### Values of change in volume per atom, distance to the site's neighbours and substitution energy across point defects in crystals that contain nitrogen

Using the unnamed code at the LDA level, we calculated the change in volume per atom, distance to the site's neighbours and substitution energy of 9 point defects in crystals that contain nitrogen. The table summarizes the results.

| crystal | crystal structure | defect | change in volume (%) | mean distance to neighbours (Å) | substitution energy (eV) |
|---|---|---|---|---|---|
| YIn3N4 | Pm-3m | O-doped, cell of 32 atoms | 0.9 | 2.3898 | -3.27 |
| Ta2W2CN3 | Cmm2 | Nb-doped, cell of 32 atoms | 0.4 | 2.2021 | -1.91 |
| Si3Ge3N8 | Imm2 | Al-doped, cell of 28 atoms | 0.2 | 1.8613 | -0.74 |
| Hf3Ti3N4O6 | Amm2 | F-doped, cell of 48 atoms | 0.4 | 2.1401 | 0.11 |
| Nb2CN | P-6m2 | B-doped, cell of 48 atoms | 0.5 | 2.2407 | 1.38 |
| Hf4CN2 | I4/mmm | S-doped, cell of 35 atoms | 2.6 | 2.4151 | 1.92 |
| Ga4PN3 | P-43m | C-doped, cell of 32 atoms | 0.4 | 1.9846 | 3.09 |
| YSc2In2N5 | Imm2 | C-doped, cell of 30 atoms | 0.7 | 2.2826 | 4.15 |
| Sc3InN4 | Cmmm | Ge-doped, cell of 32 atoms | 5.1 | 2.4566 | 6.57 |

- Ge-doped Sc3InN4 has the largest distance to the site's neighbours in the table at 2.4566 Å, while Al-doped Si3Ge3N8 has the smallest at 1.8613 Å.
- A larger distance to the site's neighbours mostly goes with a larger change in volume per atom.
- The mean distance to the site's neighbours is 2.3763 Å among the 3 crystals that contain indium and 2.1406 Å among the others.

The defects considered carry no charge. Their energies are given for atoms exchanged with the pure elements.